Films that contain phosphorus: calculated band gap and ionisation energy

The table lists the band gap and ionisation energy of 7 films that contain phosphorus, calculated with PBE+D3(BJ) in SIESTA. A prior relaxation with PBE provided the crystal structures for these calculations.

\begin{tabular}{lrrrr}
\hline
crystal & crystal structure & film & band gap (eV) & ionisation energy (eV) \\
\hline
LiPN2(110) & I-42d & 6.4 Å & 2.97 & 5.927 \\
Al3BP4(010) & Cm & 9.3 Å & 1.49 & 5.363 \\
AlGa2B2P5(11-20) & R3m & 7.2 Å & 0.96 & 5.254 \\
Al3GaAs3P(11-20) & R3m & 8.0 Å & 1.22 & 5.231 \\
AlGa2As2P(11-20) & P3m1 & 6.0 Å & 0.43 & 5.192 \\
Al2GaAsP2(010) & Imm2 & 17.8 Å & 1.01 & 5.191 \\
AlGaPN(11-20) & R3m & 5.3 Å & 0.65 & 5.149 \\
\hline
\end{tabular}

In this table, band gap and ionisation energy tend to rise together. Against this tendency, Al3GaAs3P(11-20) combines a larger band gap than AlGa2B2P5(11-20) (1.22 eV against 0.96 eV) with an ionisation energy that is lower (5.231 eV against 5.254 eV). The ionisation energy ranges from 5.149 eV for AlGaPN(11-20) to 5.927 eV for LiPN2(110).